### Calculated values of Fermi velocity and density of states near the Fermi level across crystals of three elements

Using SCAN as implemented in VASP 6.6.1, we computed the Fermi velocity and density of states near the Fermi level of 8 crystals of three elements. The table below summarizes these values. All structures had previously been relaxed with PBE, a different method from the one used for the properties. The mean atomic mass in the table is not a calculated result, but follows directly from the chemical formula.

\begin{tabular}{lrrrr}
\hline
crystal & structure & mean atomic mass (u) & mean Fermi velocity (×10⁵ m/s) & DOS within 0.2 eV of the Fermi level (states/eV per atom) \\
\hline
Ta2GeC & P-4m2 & 112 & 3.2 & 0.6 \\
MgRuP2 & R3m & 47 & 3.4 & 0.8 \\
YbScSi2 & Amm2 & 69 & 3.6 & 0.5 \\
VSiGe & I4mm & 51 & 5.0 & 0.4 \\
MgIrP2 & R3m & 70 & 5.1 & 0.5 \\
SrInP & P-6m2 & 78 & 5.6 & 0.4 \\
GaIr2Sb & P-6m2 & 144 & 7.8 & 0.4 \\
Al2CuRh & Heusler & 55 & 8.7 & 0.3 \\
\hline
\end{tabular}

The highest Fermi velocity in the table belongs to Al2CuRh (8.7 ×10⁵ m/s), and the lowest belongs to Ta2GeC (3.2 ×10⁵ m/s). The Fermi velocity and the density of states near the Fermi level largely run against each other, so a higher Fermi velocity mostly comes with a lower density of states near the Fermi level. An exception is MgRuP2: its Fermi velocity is higher than that of Ta2GeC (3.4 ×10⁵ m/s against 3.2 ×10⁵ m/s), yet its density of states near the Fermi level is higher (0.8 states/eV per atom against 0.6 states/eV per atom).